Using VASP at the PW91 level, we calculated the density, formation energy, density of states near the Fermi level and mean nearest-neighbour distance of 12 crystals that contain rhodium. The results are tabulated below.

| crystal | density (g/cm³) | formation energy (eV/atom) | DOS within 0.2 eV of the Fermi level (states/eV per atom) | mean nearest-neighbour distance (Å) |
|---|---|---|---|---|
| Al4NiRhRu2 (R-3m) | 7.4 | −0.8147 | 0.195 | 2.55 |
| ZrRh3 (Cu3Au type) | 10.7 | −0.6978 | 0.917 | 2.80 |
| TiAl2Rh (P4/mmm) | 5.7 | −0.6409 | 0.755 | 2.77 |
| TaRh3 (Cu3Au type) | 13.7 | −0.6004 | 0.567 | 2.75 |
| TaAl2Rh (P4/mmm) | 9.1 | −0.4685 | 0.535 | 2.78 |
| VRh3 (Cu3Au type) | 10.8 | −0.3806 | 0.639 | 2.69 |
| NbRh (NiAs type) | 8.9 | −0.0630 | 0.835 | 2.65 |
| CoRh (P-3m1) | 10.6 | 0.0736 | 1.417 | 2.54 |
| CoRh (R-3m) | 10.5 | 0.0774 | 1.583 | 2.61 |
| CoRh (CsCl type) | 10.3 | 0.1861 | 1.616 | 2.57 |
| Co2AgRh (P3m1) | 10.1 | 0.1864 | 0.817 | 2.52 |
| Ni2AgRh (P3m1) | 10.0 | 0.1922 | 1.583 | 2.54 |

The density of states near the Fermi level and the formation energy broadly move together: crystals with a higher density of states near the Fermi level mostly show a higher formation energy. The tendency does not hold for ZrRh3 and VRh3. The density of states near the Fermi level is 0.917 states/eV per atom for ZrRh3 and 0.639 states/eV per atom for VRh3, while the formation energy is −0.6978 eV/atom and −0.3806 eV/atom respectively, so the formation energy of ZrRh3 is lower. The highest formation energy in the table belongs to Ni2AgRh, at 0.1922 eV/atom, and the lowest to Al4NiRhRu2, at −0.8147 eV/atom.